Data memo: band gaps of crystals of space group P3m1 that contain arsenic

Scope: 9 crystals of space group P3m1 that contain arsenic. Quantities: band gaps. Method: G0W0@PBE, run in VASP 6.6.1. Structural relaxation was done separately, with r2SCAN, prior to these calculations. Unlike the other columns, the mean atomic mass is fixed by the formula alone.

| crystal | band gap (eV) | mean atomic mass (u) |
|---|---|---|
| AlIn2As3 | 0.771 | 80.23 |
| YAlAs2 | 1.548 | 66.43 |
| AlIn2AsP2 | 1.264 | 65.58 |
| GaAlAs2 | 1.520 | 61.64 |
| Al3SbAs2 | 1.317 | 58.76 |
| Al2GaAs3 | 1.795 | 58.08 |
| AlGa2AsP2 | 1.897 | 50.55 |
| Ga3AsN4 | 0.405 | 42.51 |
| AlB2As2P | 1.437 | 38.24 |

The band gap ranges from 0.405 eV for Ga3AsN4 to 1.897 eV for AlGa2AsP2. In this table, the band gap and the mean atomic mass show no clear relation.

Caveat: these results do not establish that every crystal here can be made. Some exist only on paper.